### Table of density, maximum zone-centre phonon frequency without LO shift, volume per atom and formation energy for crystals of space group P4/mmm

We calculated density, maximum zone-centre phonon frequency without LO shift, volume per atom and formation energy for 7 crystals of space group P4/mmm. The method was PBEsol. The program was VASP. The results are listed below.

```
crystal    density (g/cm³)  max. phonon at Γ, no LO shift (cm⁻¹)  volume per atom (Å³)  formation energy (eV/atom)
SrCaZr2O6            4.832                                 803.3                 13.96                     -3.2952
CaZr2PbO6            6.241                                 788.1                 13.99                     -2.8793
Sr2ZrPbO6            6.489                                 748.8                 14.58                     -2.5331
Pb4Se3S              8.207                                 172.6                 27.76                     -0.5341
BaPbBi2              9.797                                 116.6                 32.31                     -0.5102
MgPt2W              16.244                                 283.2                 15.29                     -0.5097
Ta2NbMo3            12.596                                 256.4                 16.32                     -0.1731
```

The density ranges from 4.832 g/cm³ for SrCaZr2O6 to 16.244 g/cm³ for MgPt2W. A higher formation energy tends to go with a higher density. Ta2NbMo3 and MgPt2W are one exception to this. The formation energy of Ta2NbMo3 is higher (-0.1731 eV/atom against -0.5097 eV/atom). Its density is lower (12.596 g/cm³ against 16.244 g/cm³). For the 3 crystals that contain oxygen, the density averages 5.854 g/cm³. For all others it averages 11.711 g/cm³.